The table lists volume per atom and basal-plane Drude plasma energy for 8 crystals of three elements. All values were calculated with PBE in SIESTA.

\begin{tabular}{lrr}
\hline
crystal & volume per atom (Å³) & basal-plane Drude plasma energy (eV) \\
\hline
CaCuO2 (P4/mmm) & 12.2 & 5.12 \\
ZrWN (P3m1) & 14.1 & 4.71 \\
SrAlSi (P-6m2) & 25.0 & 4.36 \\
LiTiS2 (P-3m1) & 16.1 & 4.33 \\
TaSiC2 (P3m1) & 12.6 & 3.71 \\
WSiC2 (P3m1) & 11.8 & 3.70 \\
SrCdSi (P-6m2) & 27.4 & 3.05 \\
ZrWC (P3m1) & 14.5 & 1.49 \\
\hline
\end{tabular}

Is volume per atom related to basal-plane Drude plasma energy in this table? Not in any clear way. Split the table in two. The 3 crystals that contain carbon have a mean basal-plane Drude plasma energy of 2.97 eV. The rest have a mean of 4.31 eV.